# Computed values of quasiparticle mass enhancement and maximum instantaneous d-shell moment for crystals that contain zirconium

For 12 crystals that contain zirconium, the quasiparticle mass enhancement and maximum instantaneous d-shell moment were obtained from PBEsol+DMFT calculations carried out with w2dynamics, and the results are collected in the following table. All calculations start from geometries that had been relaxed with r2SCAN. The DMFT results are for the paramagnetic state at 600 K.

```
crystal            mass enhancement  max. instantaneous moment of a d shell (μB)
ZrMo3CN3 (P3m1)               1.093                                         1.71
ZrNi4Sn (F-43m)               1.440                                         1.02
ZrTiO2 (P321)                 1.176                                         1.46
Zr2TiAl (P4/mmm)              1.087                                         1.65
ZrTaNbRu3 (P4mm)              1.131                                         1.72
ZrNbN2 (P-6m2)                1.022                                         1.57
ZrHf2TiO2 (C2/m)              1.086                                         1.53
Zr2V2C3N (R-3m)               1.330                                         1.79
Zr2V2SeS7 (Cm)                1.909                                         1.93
ZrVW2N2 (Amm2)                1.113                                         1.80
Zr6Ga2Ni (P-62m)              1.012                                         1.07
ZrCo2Si2 (I4/mmm)             1.233                                         1.35
```

Knowing the maximum instantaneous d-shell moment of a crystal in the table gives little indication of its quasiparticle mass enhancement.